Maximum zone-centre phonon frequency without LO shift, Fermi velocity and transverse speed of sound of crystals of three elements

Calculated with PBEsol in the unnamed plane-wave code, the maximum zone-centre phonon frequency without LO shift, Fermi velocity and transverse speed of sound of 8 crystals of three elements are listed here.

| crystal | max. phonon at Γ, no LO shift (cm⁻¹) | mean Fermi velocity (×10⁵ m/s) | transverse speed of sound (km/s) |
|---|---|---|---|
| TiNbGe2 (Amm2) | 315 | 5.611 | 2.44 |
| Fe2CoSn (F-43m) | 251 | 3.390 | 2.71 |
| GePb2C (P-4m2) | 430 | 4.475 | 1.25 |
| NiIrSi2 (Pmm2) | 396 | 5.452 | 3.13 |
| Sc2ZnGa (P4/mmm) | 281 | 3.420 | 3.05 |
| Cu2PtRh (I-4m2) | 236 | 1.947 | 2.27 |
| TiCo2Mo (Cmmm) | 307 | 3.414 | 2.81 |
| TiPdSi2 (Pmmm) | 358 | 4.530 | 2.19 |

Maximum zone-centre phonon frequency without LO shift ranges from 236 cm⁻¹ for Cu2PtRh to 430 cm⁻¹ for GePb2C. As a rule, though not in every case, the crystals with a higher Fermi velocity also have a higher maximum zone-centre phonon frequency without LO shift. The tendency fails for TiNbGe2 and GePb2C: Fermi velocity 5.611 ×10⁵ m/s against 4.475 ×10⁵ m/s, maximum zone-centre phonon frequency without LO shift 315 cm⁻¹ against 430 cm⁻¹. The crystal with the higher Fermi velocity, TiNbGe2, has the lower maximum zone-centre phonon frequency without LO shift.